Crystals that contain titanium and their calculated Fermi velocity and density of states near the Fermi level

Using VASP with RPBE, we computed the Fermi velocity and density of states near the Fermi level of 13 crystals that contain titanium, and the table reports the results. The crystal structures had been relaxed with PBEsol before these calculations. The mean atomic mass is given for reference and follows from the formula, not from the calculations.

| crystal | structure | mean Fermi velocity (×10⁵ m/s) | DOS within 0.2 eV of the Fermi level (states/eV per atom) | mean atomic mass (u) |
|---|---|---|---|---|
| HfTiN2 | P-6m2 | 4.2 | 0.27 | 64 |
| TiTaC2 | R-3m | 6.8 | 0.30 | 63 |
| TiWC2 | R-3m | 6.1 | 0.31 | 64 |
| Ti2CN | R-3m | 6.1 | 0.33 | 30 |
| TiGa3 | I4/mmm | 5.5 | 0.36 | 64 |
| TiWC2 | P-6m2 | 6.1 | 0.37 | 64 |
| TiAl3 | I4/mmm | 4.7 | 0.43 | 32 |
| ScTiC2 | R-3m | 5.7 | 0.43 | 29 |
| TiVSi2 | Immm | 4.2 | 0.62 | 39 |
| TiAlCoRh | P4mm | 2.6 | 0.63 | 59 |
| ZrTiS2 | P4mm | 4.2 | 0.77 | 51 |
| TiTaRu2 | P4/mmm | 3.3 | 0.77 | 108 |
| HfTi3 | Imm2 | 2.7 | 1.03 | 81 |

Of all entries, TiTaC2 shows the highest Fermi velocity and TiAlCoRh the lowest, at 6.8 ×10⁵ m/s and 2.6 ×10⁵ m/s respectively. A higher density of states near the Fermi level is mostly accompanied by a lower Fermi velocity in this set, though not in every case.

An example that departs from the trend is TiWC2 (P-6m2). Its density of states near the Fermi level of 0.37 states/eV per atom lies above the 0.27 states/eV per atom of HfTiN2, yet its Fermi velocity is higher: 6.1 ×10⁵ m/s against 4.2 ×10⁵ m/s. Taking only the 5 crystals that contain carbon, the mean Fermi velocity comes to 6.2 ×10⁵ m/s. Over all other entries it is 3.9 ×10⁵ m/s.